### A table of minimum optical phonon frequency and mean nearest-neighbour distance for crystals of two elements

The table below collects the minimum optical phonon frequency and mean nearest-neighbour distance for 14 crystals of two elements, computed with EAM in LAMMPS.

```
crystal	structure	min. optical phonon at Γ (cm⁻¹)	mean nearest-neighbour distance (Å)
Co2Cu	I4/mcm	-70.55	2.327
TaAg	Cmmm	44.81	2.806
Cu7Pd	Pmm2	55.86	2.550
W4Mo3	Fmmm	57.98	2.738
TiTa6	R-3	76.48	2.835
TiAg3	P4/mmm	76.92	2.886
ZrW2	cubic Laves	87.38	2.853
Ni3Pd	P4/mmm	113.16	2.506
CoCu	Amm2	119.27	2.507
TaMo3	Cu3Au type	122.74	2.903
Ta2Co	antifluorite	130.34	2.546
TiCu	P4/nmm	166.83	2.613
MgTi3	Cu3Au type	178.53	2.997
CoCu3	Fm-3m	185.11	2.512
```

Here the minimum optical phonon frequency doesn't say much about the mean nearest-neighbour distance, and the two don't line up in any clear way. Here's how to read the minus signs in the frequency column: each one marks an imaginary phonon frequency. Where those show up, the structure isn't stable in the form we computed.